**Table of Fermi velocities for crystals that contain oxygen**

Here we compare 18 crystals that contain oxygen. We calculate their Fermi velocities with PBE, using FLEUR. Before these calculations, we relax the crystal structures with PBEsol. The formula fixes the mean atomic mass, so no calculation enters it.

| crystal | structure | mean atomic mass (u) | mean Fermi velocity (×10⁵ m/s) |
|---|---|---|---|
| AuBiSeO | R3m | 125 | 3.5 |
| HgO | rock salt | 108 | 3.2 |
| YAgTeO | P3m1 | 85 | 3.0 |
| Cd2SeO | R-3m | 80 | 3.4 |
| GaAuSO | P3m1 | 79 | 2.4 |
| CuBiO2 | P4mm | 76 | 5.3 |
| CuAuO2 | P-3m1 | 73 | 2.1 |
| GaCuTeO | P3m1 | 69 | 4.4 |
| BaPdO2 | P4/mmm | 69 | 2.7 |
| CdPdO2 | P4/mmm | 63 | 3.5 |
| Ti2SnO | Cmmm | 58 | 3.8 |
| SrPdO2 | P4/mmm | 57 | 2.5 |
| CoPdSO | R3m | 53 | 3.0 |
| NaRhO2 | R-3m | 39 | 1.5 |
| ZnFeO2 | P4/mmm | 38 | 2.1 |
| Ti2O | CdI2 type | 37 | 3.7 |
| CaCuO2 | P4/mmm | 34 | 6.7 |
| MgCuO2 | P-6m2 | 30 | 2.9 |

We see no clear link between the Fermi velocity and the mean atomic mass here. We find the highest Fermi velocity for CaCuO2, at 6.7 ×10⁵ m/s, and the lowest Fermi velocity for NaRhO2, at 1.5 ×10⁵ m/s. The 5 crystals that contain copper have a mean Fermi velocity of 4.3 ×10⁵ m/s, while the others average 2.9 ×10⁵ m/s.